Calculations with PBE+D3 in CP2K gave the minimum direct gap, volume per atom and density listed here. The table holds 15 crystals of space group P-3m1. The mean atomic mass does not depend on the method. It follows from the formula.

```
crystal      minimum direct gap (eV)  volume per atom (Å³)  density (g/cm³)  mean atomic mass (u)
SrCd2As2                       0.181                25.663            5.983                    92
Sn2Se3S                        0.894                25.964            5.398                    84
CaMg2Sb2                       1.238                28.508            3.870                    66
LuF3                           7.011                14.182            6.790                    58
LuGa2InO6                      1.741                12.095            7.211                    53
Li2Mg2Pb2O5                    0.610                12.196            6.893                    51
Mg2CdN2                        0.567                13.045            4.813                    38
K2Al2Sb2O7                     3.464                17.856            3.489                    38
Ca2NCl                         2.327                19.204            2.802                    32
Sr2Li2Mg2O5                    3.657                11.949            4.014                    29
Ca2NF                          1.658                15.889            2.957                    28
Mg2ZnO3                        2.910                 9.740            4.603                    27
Ca2HN                          1.778                16.204            2.438                    24
MgAl2C2                        2.982                11.342            2.995                    20
Ca2Li2Mg2O5                    4.411                10.713            3.137                    20
```

The volume per atom ranges from 9.740 Å³ for Mg2ZnO3 to 28.508 Å³ for CaMg2Sb2. Volume per atom and mean atomic mass tend to go together. Where the volume per atom is larger, the mean atomic mass is usually higher too. The tendency does not hold for Ca2HN and LuGa2InO6. The volume per atom is 16.204 Å³ for Ca2HN and 12.095 Å³ for LuGa2InO6. The mean atomic mass is 24 u for Ca2HN and 53 u for LuGa2InO6, so lower for Ca2HN. Ca2NCl versus LuF3 is likewise an exception. Volume per atom: 19.204 Å³ for Ca2NCl, 14.182 Å³ for LuF3. So Ca2NCl has the larger volume per atom. Mean atomic mass: 32 u for Ca2NCl, 58 u for LuF3. So its mean atomic mass is lower.